Minimum optical phonon frequency and mean nearest-neighbour distance of crystals of space group P4mm

I ran PBEsol calculations in VASP 6.6.1 for 8 crystals of space group P4mm, and the table collects the resulting minimum optical phonon frequency and mean nearest-neighbour distance.

```
crystal    min. optical phonon at Γ (cm⁻¹)  mean nearest-neighbour distance (Å)
InAuSn2                                 34                                3.045
BaCa2AsP                                37                                2.843
SrHfSb2S2                              −98                                2.730
TaAlCu2                                124                                2.554
MnFeNiPt                               107                                2.528
AgBiO2                                  94                                2.273
Mg2Ag2CS                               −75                                2.225
YScGa2N4                              −221                                2.029
```

I could not see any consistent connection between the mean nearest-neighbour distances and the minimum optical phonon frequencies in this set. The minimum optical phonon frequency is highest for TaAlCu2, with 124 cm⁻¹, and lowest for YScGa2N4, with −221 cm⁻¹. Keep in mind that the phonon table reports imaginary frequencies as negative values. A structure that has one is not stable in this form.